**Band gaps, calculated for crystals of space group P-4m2 that contain germanium**

We calculated band gaps for 13 crystals of space group P-4m2 that contain germanium with HSE06, running VASP 6.6.1. The values follow. The crystal structures were relaxed beforehand with r2SCAN. Mean atomic mass needs no calculation and is derived from the formula.

| crystal | mean atomic mass (u) | band gap (eV) |
|---|---|---|
| Si7Ge | 33.65 | 1.1 |
| HfGeO4 | 52.52 | 2.8 |
| Sc2Au2GeSn | 112.53 | 0.4 |
| TaSiGe2 | 88.57 | 0.0 |
| MgGeP2 | 39.72 | 1.1 |
| Ge3C | 57.48 | 0.0 |
| SiGeSn2 | 84.53 | 0.6 |
| ZnGeP2 | 49.99 | 1.0 |
| Ge3Pb | 106.27 | 0.0 |
| Ge3Sn | 84.15 | 0.0 |
| AlCo2SiGe2 | 53.03 | 0.0 |
| GeSiC2 | 31.18 | 2.3 |
| ZnGeAs2 | 71.96 | 0.2 |

Band gap and mean atomic mass tend to move in opposite directions in this table. The tendency fails for Sc2Au2GeSn and Ge3C: band gap 0.4 eV against 0.0 eV, mean atomic mass 112.53 u against 57.48 u. The crystal with the larger band gap, Sc2Au2GeSn, has the higher mean atomic mass.